### Films that contain germanium: electron affinity and minimum direct gap

Each of the 9 films that contain germanium below appears with its electron affinity and minimum direct gap, computed with HSE06@PBE in GPAW 26.7.0. Structural relaxation preceded the calculations and was done with PBE.

```json
[
  {"crystal": "CsRbGeF6(110)", "crystal structure": "F-43m", "film": "9.5 Å", "electron affinity (eV)": 1.914, "minimum direct gap (eV)": 8.11},
  {"crystal": "Si2Ge3Sn(100)", "crystal structure": "Pmn2_1", "film": "4.1 Å, H-capped", "electron affinity (eV)": 2.771, "minimum direct gap (eV)": 2.74},
  {"crystal": "Si5Ge(100)", "crystal structure": "Imm2", "film": "5.8 Å, H-capped", "electron affinity (eV)": 3.034, "minimum direct gap (eV)": 2.19},
  {"crystal": "SiGe3(11-20)", "crystal structure": "R3m", "film": "8.0 Å, H-capped", "electron affinity (eV)": 3.119, "minimum direct gap (eV)": 1.79},
  {"crystal": "Si3Ge2(100)", "crystal structure": "C2/m", "film": "17.1 Å, H-capped", "electron affinity (eV)": 3.429, "minimum direct gap (eV)": 1.48},
  {"crystal": "SiGeN2O(100)", "crystal structure": "P2_1", "film": "14.5 Å", "electron affinity (eV)": 3.506, "minimum direct gap (eV)": 4.37},
  {"crystal": "Si3Ge(010)", "crystal structure": "Imm2", "film": "12.9 Å, H-capped", "electron affinity (eV)": 3.609, "minimum direct gap (eV)": 1.36},
  {"crystal": "Ge2SnTe2Se(010)", "crystal structure": "Cm", "film": "8.5 Å", "electron affinity (eV)": 3.755, "minimum direct gap (eV)": 1.27},
  {"crystal": "Ge2SiN4(010)", "crystal structure": "P2_1/m", "film": "4.6 Å", "electron affinity (eV)": 5.250, "minimum direct gap (eV)": 1.67}
]
```

Among these crystals, the largest electron affinity belongs to Ge2SiN4(010), at 5.250 eV, and the smallest to CsRbGeF6(110), at 1.914 eV. On the whole, the minimum direct gap runs against the electron affinity, with a larger electron affinity usually accompanied by a smaller minimum direct gap. One case against the tendency: SiGeN2O(100), with a larger electron affinity than Si5Ge(100) (3.506 eV against 3.034 eV), has a minimum direct gap of 4.37 eV, which is larger than the 2.19 eV of Si5Ge(100).